Calculations with AM05 in SIESTA yield the Fermi velocity, lattice parameter a and elastic constant C11 of the 8 crystals with the fcc structure in the table.

| crystal | mean Fermi velocity (×10⁵ m/s) | a (Å) | C11 (GPa) |
|---|---|---|---|
| Al | 14.801 | 3.9848 | 141 |
| Ag | 14.545 | 4.0682 | 130 |
| Mg | 11.534 | 4.4904 | 49 |
| Cu | 11.354 | 3.5499 | 215 |
| Hf | 4.880 | 4.4151 | 146 |
| Co | 3.701 | 3.4629 | 320 |
| Ti | 3.510 | 4.0676 | 138 |
| Sc | 2.707 | 4.5649 | 73 |

- As a tendency, crystals whose lattice parameter a is larger have a lower elastic constant C11.
- The tendency does not hold for Hf and Ti: the lattice parameter a of Hf is larger (4.4151 Å against 4.0676 Å), but its elastic constant C11, 146 GPa, is higher than that of Ti, 138 GPa.
- The elastic constant C11 of Co, 320 GPa, is the highest in the table, and that of Mg, 49 GPa, is the lowest.